We calculated the net spin moment per atom and density of states near the Fermi level of 8 films with (001) faces that contain antimony with PBE, using VASP, and collect the values below.

| crystal | crystal structure | film | net moment per atom (μB) | DOS within 0.2 eV of the Fermi level (states/eV per atom) |
|---|---|---|---|---|
| GdScSb2(001) | – | 12 Å, Gd at the surface | 1.74 | 0.20 |
| MnCrAlSb(001) | P2_1 | 5.0 Å | 1.66 | 0.86 |
| Mn2AlSb(001) | P2_1 | 14.8 Å | 1.26 | 0.64 |
| Mn3SbP2(001) | – | 9 Å, Sb at the surface | 1.05 | 0.69 |
| Cr2Fe3Sb10(001) | – | 8 Å, Cr at the surface | 0.72 | 0.96 |
| FeSb2(001) | Pnnm | 6.6 Å | 0.47 | 0.82 |
| Fe3Co2Sb10(001) | – | 8 Å, Co at the surface | 0.34 | 0.95 |
| Fe3Ni2Sb10(001) | – | 8 Å, Ni at the surface | 0.24 | 0.89 |

As the density of states near the Fermi level grows, the net spin moment per atom tends to fall, though not in every case. Compare MnCrAlSb(001) and Mn3SbP2(001): the density of states near the Fermi level is 0.86 states/eV per atom for MnCrAlSb(001) and 0.69 states/eV per atom for Mn3SbP2(001), while the net spin moment per atom is 1.66 μB and 1.05 μB. Against the tendency, the net spin moment per atom of MnCrAlSb(001) is larger.

The comparison of Cr2Fe3Sb10(001) with Fe3Ni2Sb10(001) gives one more exception. With 0.96 states/eV per atom, the density of states near the Fermi level of Cr2Fe3Sb10(001) is higher than the 0.89 states/eV per atom of Fe3Ni2Sb10(001), but the net spin moment per atom of Cr2Fe3Sb10(001) is larger, 0.72 μB against 0.24 μB. Cr2Fe3Sb10(001) reaches the highest density of states near the Fermi level in the table (0.96 states/eV per atom), while GdScSb2(001) has the lowest (0.20 states/eV per atom).